# Band gap, density, formation energy and mean nearest-neighbour distance of crystals that contain sodium

Using LDA in CP2K, we computed the band gap, density, formation energy and mean nearest-neighbour distance of 10 crystals that contain sodium. The table summarizes what came out. Expect LDA volumes to be a little too small and the corresponding densities a little too large. Calculations of this kind do not tell us whether all of these crystals can be made, and some of them exist only on paper.

\begin{tabular}{lrrrr}
\hline
crystal & band gap (eV) & density (g/cm³) & formation energy (eV/atom) & mean nearest-neighbour distance (Å) \\
\hline
Na3YIn2S6 (C2/m) & 1.93 & 3.9 & -1.341 & 2.6742 \\
Na2Mn2CS (P4mm) & 0.00 & 3.2 & -0.219 & 2.3007 \\
Na3BS3 (C2/c) & 2.32 & 2.2 & -1.044 & 2.2258 \\
Na2ZnSe2 (Ibam) & 1.84 & 4.1 & -0.928 & 2.6056 \\
NaHgSb (P6\_3/mmc) & 0.00 & 7.1 & -0.245 & 2.9669 \\
NaAlSi (P4/nmm) & 0.00 & 2.2 & -0.089 & 2.7086 \\
Na6TeC (P-6m2) & 0.00 & 2.4 & 0.255 & 2.6262 \\
NaCoO2 (R-3m) & 0.83 & 5.3 & -1.590 & 1.9970 \\
KNa5Sb2 (P3m1) & 0.43 & 2.8 & -0.447 & 3.1149 \\
Na2ZnSnO4 (P1) & 1.55 & 5.6 & -1.823 & 2.1048 \\
\hline
\end{tabular}

The table shows an inverse tendency between band gap and formation energy. A larger band gap mostly comes with a lower formation energy. Na3BS3 and Na2ZnSnO4 go against this tendency. The band gap of Na3BS3 (2.32 eV) is larger than that of Na2ZnSnO4 (1.55 eV), yet its formation energy (-1.044 eV/atom) is higher than the formation energy of Na2ZnSnO4 (-1.823 eV/atom).